# Values of density, density of states near the Fermi level and volume per atom for a set of crystals of three elements

For 13 crystals of three elements, the density, density of states near the Fermi level and volume per atom were computed with HSE12. The program used was the unnamed code. The table summarises the results. Do not count the mean atomic mass among the results. You can work it out from the formula.

| crystal | structure | mean atomic mass (u) | density (g/cm³) | DOS within 0.2 eV of the Fermi level (states/eV per atom) | volume per atom (Å³) |
|---|---|---|---|---|---|
| GaNi5P | P4/mmm | 56.3 | 8.391 | 0.1 | 11.14 |
| InCuPd2 | I4/mmm | 97.8 | 10.587 | 0.2 | 15.34 |
| InNi2Cu | I4/mmm | 73.9 | 9.454 | 0.2 | 12.99 |
| TiCu4Pt | F-43m | 82.9 | 10.760 | 0.2 | 12.79 |
| TiAlPt2 | P4/mmm | 116.3 | 13.239 | 0.3 | 14.58 |
| Fe2PtSn | F-43m | 106.4 | 11.595 | 0.3 | 15.23 |
| Fe2PtPb | F-43m | 128.5 | 13.217 | 0.3 | 16.14 |
| VMo2N3 | R32 | 47.5 | 8.483 | 0.4 | 9.29 |
| V2GaC | P6_3/mmc | 45.9 | 6.631 | 0.4 | 11.49 |
| VW2N3 | R32 | 76.8 | 13.507 | 0.4 | 9.44 |
| TiCu4Ag | F-43m | 68.3 | 8.428 | 0.4 | 13.46 |
| GaFe2Pt | F-43m | 94.1 | 11.493 | 0.5 | 13.60 |
| TiCu4Ir | F-43m | 82.4 | 10.884 | 0.6 | 12.57 |

There is a trend here. As the mean atomic mass goes up, the density tends to go up too. Expect some exceptions. Here is a case that breaks the rule. InCuPd2 has a mean atomic mass of 97.8 u, VW2N3 one of 76.8 u. So the mean atomic mass is higher for InCuPd2. Its density is 10.587 g/cm³, though, and that is lower than 13.507 g/cm³ for VW2N3.

Compare InCuPd2 and VW2N3. The atoms of InCuPd2 are heavier, yet InCuPd2 is less dense. The volume per atom settles it: 15.34 Å³ for InCuPd2, 9.44 Å³ for VW2N3. Look at the 5 crystals that contain platinum. On average their density is 12.061 g/cm³. For all the others it is 9.546 g/cm³. For VW2N3 the density is 13.507 g/cm³. No crystal in the table goes above that. For V2GaC it is 6.631 g/cm³, and none goes below.